### Band gap and formation energy across a set of crystals that contain oxygen

The following table summarises calculated band gap and formation energy for 9 crystals that contain oxygen, obtained with PBEsol in VASP 6.6.1.

```
crystal     structure  band gap (eV)  formation energy (eV/atom)
K2SrTa2O7      I4/mmm          2.029                       -2.84
BaO2             Cmmm          2.016                       -1.90
GaInO3           Pnma          1.770                       -1.78
MgSn2PbO6      P4/mmm          1.632                       -1.52
TiGe3O8         P-43m          1.155                       -1.67
NbSO           Pmn2_1          0.000                       -1.70
Ag2PdPbO4       I-4m2          0.000                       -0.40
Au2GeCO          Amm2          0.000                        0.39
AlFe2Bi3O9       Cmmm          0.000                       -1.48
```

Of the crystals listed, Au2GeCO has the highest formation energy (0.39 eV/atom), while the lowest formation energy belongs to K2SrTa2O7 (-2.84 eV/atom). In these crystals, a larger band gap generally goes along with a lower formation energy. A counterexample is provided by MgSn2PbO6, whose band gap of 1.632 eV is larger than the 0.000 eV of NbSO, while its formation energy of -1.52 eV/atom is higher than that of NbSO, which is -1.70 eV/atom.